The table below covers 9 crystals of three elements. Its columns give the mean nearest-neighbour distance, formation energy and density. None of these values was measured. They come from rev-vdW-DF2 calculations in VASP.

| crystal | structure | mean nearest-neighbour distance (Å) | formation energy (eV/atom) | density (g/cm³) |
|---|---|---|---|---|
| GaIn3Se4 | P3m1 | 2.6271 | −0.486 | 5.27 |
| Sn2PF | Pmn2_1 | 2.4551 | −0.842 | 4.96 |
| SrSn2O3 | P4/nmm | 2.2637 | −1.728 | 4.83 |
| AlPSe3 | R-3 | 2.4201 | −0.338 | 4.35 |
| GaBP2 | Aem2 | 1.9637 | 0.095 | 3.03 |
| SiP2C | Pmn2_1 | 1.9011 | 0.369 | 2.88 |
| AlB2P3 | Cmcm | 1.9305 | 0.099 | 2.22 |
| Al3B5P8 | Pmm2 | 1.9432 | 0.137 | 2.17 |
| AlB2P3 | Fmm2 | 1.9214 | 0.122 | 2.06 |

The mean nearest-neighbour distance and the formation energy mostly move in opposite directions here. Where the mean nearest-neighbour distance is larger, the formation energy is usually lower. Compare GaIn3Se4 with SrSn2O3. The mean nearest-neighbour distance is 2.6271 Å for GaIn3Se4 and 2.2637 Å for SrSn2O3. By the tendency, you would expect the opposite of what we find: the formation energy of GaIn3Se4 is higher, −0.486 eV/atom against −1.728 eV/atom. The highest formation energy belongs to SiP2C (0.369 eV/atom). The lowest formation energy belongs to SrSn2O3 (−1.728 eV/atom).